The table below lists the minimum direct gap, density, mean nearest-neighbour distance and effective electron mass of 7 crystals of space group C2/m that contain oxygen, all calculated with TPSS in VASP.

```
crystal     minimum direct gap (eV)  density (g/cm³)  mean nearest-neighbour distance (Å)  electron mass (mₑ)
Ga2Si2O7                      3.760             4.40                               1.6900               0.369
Al3InO6                       3.432             4.43                               1.8385               0.339
Ga2O3                         2.278             5.79                               1.8783               0.225
Mg2GeSn2O8                    1.889             4.88                               1.9592               0.288
Zn2GeSn2O8                    1.318             5.71                               1.9638               0.210
Cd2GeSn2O8                    0.827             6.01                               2.0149               0.195
InAu7O4                       0.672            11.57                               2.0863               0.771
```

The mean nearest-neighbour distance is largest for InAu7O4 and smallest for Ga2Si2O7, with values of 2.0863 Å and 1.6900 Å respectively. Ordering the table by minimum direct gap gives precisely the opposite order to that obtained by mean nearest-neighbour distance.